## A table of crystals that contain chlorine with band gaps

The band gaps below are computed values. We got them with PBE in GPAW, for 14 crystals that contain chlorine. The geometries here were relaxed with r2SCAN first. These calculations used them as they were. The mean atomic mass is just the formula, worked out. No calculation needed.

| crystal | structure | mean atomic mass (u) | band gap (eV) |
|---|---|---|---|
| Ta2Cl | C2/m | 132 | 0.000 |
| InCl | CsCl type | 75 | 1.154 |
| LaCl3 | P6_3/m | 61 | 3.822 |
| Cs2NaYCl6 | Fm-3m | 59 | 5.088 |
| Y3BiCl12 | Im-3m | 56 | 3.733 |
| Rb2SnCl6 | Fm-3m | 56 | 2.568 |
| Sr2Cl2O | Cmmm | 52 | 3.481 |
| CuCl | wurtzite | 49 | 0.342 |
| Rb2TiCl6 | Fm-3m | 48 | 2.147 |
| LiAgCl2 | R-3m | 46 | 2.459 |
| CaCl2 | Pnnm | 37 | 5.393 |
| Ca4CCl4 | I4/mmm | 35 | 0.840 |
| Mg2PCl | P-6m2 | 29 | 1.234 |
| CoH4Cl2O2 | C2/m | 18 | 0.446 |

Compare the band gap with the mean atomic mass. There's no clear pattern in this table. For the band gap, the two ends are CaCl2 at 5.393 eV and Ta2Cl at 0.000 eV.